**Calculated band gaps of crystals of space group R-3m that contain nitrogen**

The following table gives calculated values for the band gaps of 8 crystals of space group R-3m that contain nitrogen. The calculations were carried out in FLEUR with LDA (VWN). All structures had been relaxed beforehand, using r2SCAN. Unlike the other columns, the mean atomic mass does not come from the calculations but from the formula of each crystal.

| crystal | mean atomic mass (u) | band gap (eV) |
|---|---|---|
| WMoN2 | 77.0 | 0.000 |
| TaCuN2 | 68.1 | 0.417 |
| RuMoN2 | 56.3 | 0.000 |
| Y6ScInN8 | 50.3 | 0.344 |
| Y6ScGaN8 | 47.5 | 0.247 |
| HfGe5N8 | 46.7 | 0.921 |
| TiMoN2 | 43.0 | 0.000 |
| YSc4N5 | 33.9 | 0.000 |

For the crystals listed, mean atomic mass and band gap appear to be unrelated. The crystals Y6ScGaN8 and HfGe5N8 agree closely in mean atomic mass (47.5 u against 46.7 u) but differ markedly in band gap (0.247 eV against 0.921 eV). The 3 crystals that contain molybdenum have a mean band gap of 0.000 eV, while the others have a mean of 0.386 eV.